The band gaps shown here were calculated for 13 crystals that contain cadmium with CP2K 2026.2 at the PBE+D3(BJ) level. All structures were taken from an earlier relaxation with PBEsol. The mean atomic mass is not a calculated result. It follows from the chemical formula.

| crystal | structure | mean atomic mass (u) | band gap (eV) |
|---|---|---|---|
| ZnCd7Te8 | P3m1 | 117.1 | 0.7 |
| Mg3CdH8 | Cmmm | 16.1 | 2.2 |
| ZnCdC2O6 | R-3 | 29.8 | 3.4 |
| CdPbS2 | R-3m | 95.9 | 0.7 |
| Cd3Hg3Te4Se2 | P3m1 | 133.9 | 0.0 |
| Mg3CdF8 | Cmmm | 28.1 | 4.9 |
| ZnCd7S8 | P3m1 | 69.3 | 1.2 |
| HgCdSe2 | P3m1 | 117.7 | 0.0 |
| MgZnCdTe3 | P3m1 | 97.5 | 1.1 |
| Cd2TeSe | P3m1 | 107.8 | 0.3 |
| ZnCd7Se8 | P3m1 | 92.8 | 0.7 |
| Mg2CdAu | Heusler | 89.5 | 0.0 |
| Cd5TeSeS3 | R3m | 86.5 | 0.0 |

Mean atomic mass and band gap mostly change in opposite directions, with higher mean atomic masses going along with smaller band gaps. ZnCd7Te8 and Mg2CdAu go against this. ZnCd7Te8 has the higher mean atomic mass (117.1 u against 89.5 u), yet its band gap, 0.7 eV, is larger than that of Mg2CdAu, 0.0 eV. A mean band gap of 0.2 eV holds for the 5 crystals that contain selenium. The rest average 1.8 eV. PBE+D3(BJ) tends to give band gaps below the measured values. Calculations of this kind do not show whether all of these crystals can be made. Some exist only on paper.